### Crystals of four elements: elastic constant C33, longitudinal speed of sound and elastic constant C13

Using UPET with PET-OMat-S, we computed the elastic constant C33, longitudinal speed of sound and elastic constant C13 of 12 crystals of four elements. The table gives the values.

| crystal | C33 (GPa) | longitudinal speed of sound (km/s) | C13 (GPa) |
|---|---|---|---|
| Mn2FeCuSb2 (R3m) | 145.2 | 4.405 | 59.6 |
| MnCoC2O6 (R-3) | 123.7 | 6.697 | 65.3 |
| CeNi2SiGe (I4mm) | 180.3 | 5.045 | 91.3 |
| Hf2SiSnO8 (I-4m2) | 415.0 | 5.732 | 134.5 |
| NaLaBiI (P4/mmm) | 60.1 | 3.025 | 10.7 |
| TiNb2Cu6Pt (P4mm) | 167.0 | 4.670 | 136.2 |
| NaLaAsI (P4/mmm) | 64.0 | 3.740 | 11.5 |
| ZnPb2Te2Se (I4/mmm) | 52.2 | 2.449 | 3.4 |
| In4SbAsP2 (P-4m2) | 69.0 | 4.002 | 37.4 |
| Fe3CoNiPt (P4mm) | 244.4 | 5.050 | 173.1 |
| NbSnPbC (P3m1) | 105.6 | 3.375 | 26.4 |
| HfMn6Ge2Sn4 (P6/mmm) | 233.1 | 4.721 | 38.2 |

The longitudinal speed of sound ranged from 2.449 km/s for ZnPb2Te2Se to 6.697 km/s for MnCoC2O6. In most cases, the crystals with the higher longitudinal speed of sound also showed the higher elastic constant C13. An exception to this was found in MnCoC2O6 compared with TiNb2Cu6Pt: 6.697 km/s against 4.670 km/s for the longitudinal speed of sound, which is higher for MnCoC2O6, but 65.3 GPa against 136.2 GPa for the elastic constant C13, which is lower for MnCoC2O6. TiNb2Cu6Pt and HfMn6Ge2Sn4 had nearly the same longitudinal speed of sound (4.670 km/s and 4.721 km/s) but clearly different elastic constants C13 (136.2 GPa and 38.2 GPa). For the 3 crystals that contain manganese, the mean longitudinal speed of sound came to 5.274 km/s, compared with 4.121 km/s for the others.

Some of these crystals exist only on paper, and calculations of this kind do not tell whether they can be made.